# Point defects in crystals that contain zinc: defect formation energy and maximum gap near the Fermi level

This page collects calculated defect formation energy and maximum gap near the Fermi level for 9 point defects in crystals that contain zinc. The calculations used PBE in VASP.

```
crystal    crystal structure                                                       defect  defect formation energy (eV)  max. gap near the Fermi level (eV)
Zn2TeSe                 P3m1  Se-on-Zn antisite (next to 1 Se and 3 Te), cell of 36 atoms                           2.5                               0.211
Zn5CdO6                 P3m1                    O vacancy (site 6 of 6), cell of 35 atoms                           3.8                               0.302
Zn2CdTe3                P3m1                   Zn vacancy (site 2 of 2), cell of 23 atoms                           2.2                               0.865
ZnGeP2                 I-42d                                 Zn vacancy, cell of 31 atoms                           3.0                               1.114
Mg2Zn3O5                 R3m            Zn-on-Mg antisite (site 2 of 2), cell of 30 atoms                           2.4                               1.127
Mg4ZnO5                 R-3m                    O vacancy (site 2 of 3), cell of 39 atoms                           6.6                               1.300
MgZnSe2                 P3m1         Se vacancy (next to 3 Mg and 1 Zn), cell of 35 atoms                           3.6                               1.664
Mg2Zn3S5                 R3m            Zn-on-Mg antisite (site 1 of 2), cell of 30 atoms                           1.2                               2.235
HfZn2SnO6                 R3                   Zn vacancy (site 2 of 2), cell of 39 atoms                           5.1                               2.574
```

The Zn vacancy in HfZn2SnO6 has the largest maximum gap near the Fermi level here (2.574 eV). The Se-on-Zn antisite in Zn2TeSe has the smallest (0.211 eV). In these crystals, defect formation energy and maximum gap near the Fermi level do not appear to be related in any clear way.

These are neutral defects. Atoms removed or added are exchanged with the pure elements.